In the following table, 12 crystals of space group P6_3mc are compared by their mean nearest-neighbour distance and formation energy. These values come from calculations with PBE in VASP 6.6.1. The mean atomic mass does not come from the calculations, since it is fixed by the chemical formula.

| crystal | mean nearest-neighbour distance (Å) | mean atomic mass (u) | formation energy (eV/atom) |
|---|---|---|---|
| TiSiO4 | 1.66 | 23.32 | -2.926 |
| TiSiC2 | 1.94 | 24.99 | -0.135 |
| ZnCdO2 | 2.05 | 52.45 | -1.171 |
| Ti2TaSiC2 | 2.23 | 54.80 | -0.792 |
| LiYGe | 2.73 | 56.16 | -0.717 |
| Mg2HgS3 | 2.49 | 57.56 | -0.975 |
| TaCrAlC | 2.20 | 67.98 | -0.333 |
| CaIn2BiP | 2.85 | 101.93 | -0.392 |
| MgTlPtSi | 2.69 | 112.96 | -0.325 |
| La7Ni3 | 2.88 | 114.84 | -0.236 |
| KNaAu4 | 3.00 | 141.66 | -0.317 |
| SiPb3 | 2.79 | 162.42 | 0.398 |

Of the crystals in the table, SiPb3 has the highest formation energy, at 0.398 eV/atom, and TiSiO4 has the lowest formation energy, at -2.926 eV/atom. There is a general tendency for the mean atomic mass and the formation energy to rise together, so a higher mean atomic mass usually comes with a higher formation energy. CaIn2BiP departs from this tendency: its mean atomic mass is higher than that of TiSiC2 (101.93 u against 24.99 u), yet its formation energy is lower (-0.392 eV/atom against -0.135 eV/atom). For the crystals that contain titanium, 3 in total, the mean formation energy is -1.284 eV/atom. For the rest it is -0.452 eV/atom.